Maximum zone-centre phonon frequency without LO shift, lattice parameter a and density of crystals with the half-Heusler structure that contain platinum

Using LDA in SIESTA 5.4.2, we calculated the maximum zone-centre phonon frequency without LO shift, lattice parameter a and density of 7 crystals with the half-Heusler structure that contain platinum, and the results are listed below. Mean atomic mass needs no calculation of the crystal. It is fixed by the formula.

```
crystal  max. phonon at Γ, no LO shift (cm⁻¹)  a (Å)  mean atomic mass (u)  density (g/cm³)
ScPtSb                                  227.5  6.280                   121              9.7
AlInPt                                  228.0  6.132                   112              9.7
YPtSb                                   190.7  6.498                   135              9.8
AlCuPt                                  281.9  5.651                    95             10.5
GaInPt                                  170.0  6.132                   127             10.9
YPtBi                                   168.8  6.615                   164             11.3
HfPtGe                                  195.7  6.062                   149             13.3
```

On the whole, lattice parameter a and maximum zone-centre phonon frequency without LO shift pull in opposite directions here: where the lattice parameter a is larger, the maximum zone-centre phonon frequency without LO shift is usually lower. Counterexample: ScPtSb, lattice parameter a 6.280 Å, maximum zone-centre phonon frequency without LO shift 227.5 cm⁻¹, against GaInPt, lattice parameter a 6.132 Å, maximum zone-centre phonon frequency without LO shift 170.0 cm⁻¹. The lattice parameter a is larger for ScPtSb, the maximum zone-centre phonon frequency without LO shift higher. The largest lattice parameter a in the table belongs to YPtBi (6.615 Å). The smallest lattice parameter a belongs to AlCuPt (5.651 Å).